**Calculated ionisation energy and surface energy for films that contain oxygen**

What follows is a table of 13 films that contain oxygen, each given with its ionisation energy and surface energy. None of these figures was measured: they come from calculations with r2SCAN, carried out in the unnamed code.

```
crystal            crystal structure    film  ionisation energy (eV)  surface energy (J/m²)
ZrTiO4(100)                     Pmma   3.9 Å                   7.397                   0.78
SiO2(001)                     rutile  16.2 Å                   6.901                   2.90
Bi2SeO6(110)                    Ccce   8.0 Å                   6.871                   0.28
Si2N2O(010)                   Cmc2_1   8.3 Å                   6.750                   2.27
CoAs2O6(11-20)                 P-31m   9.6 Å                   6.743                   1.35
AuO(001)                        C2/c   5.1 Å                   6.317                   1.14
Pb3O4(100)                      Pbam  13.6 Å                   6.270                   0.32
LaTaO4(110)                   Cmc2_1   3.8 Å                   6.184                   0.83
Mg2Zn3CdO6(10-10)               P31m   9.9 Å                   5.926                   1.29
Mg2ZnCdO4(010)                  Amm2  16.0 Å                   5.816                   1.03
LaSbO4(010)                     Pbcn   6.5 Å                   5.595                   1.03
SrO2(100)                       Cmcm   7.7 Å                   4.293                   0.44
Li2O(311)               antifluorite   5.5 Å                   3.781                   1.57
```

No consistent connection between ionisation energy and surface energy can be read from these values. Of all the entries, SiO2(001) shows the highest surface energy and Bi2SeO6(110) the lowest: 2.90 J/m² against 0.28 J/m². SiO2(001) and Bi2SeO6(110) have nearly the same ionisation energy, 6.901 eV and 6.871 eV, but clearly different surface energies: 2.90 J/m² and 0.28 J/m².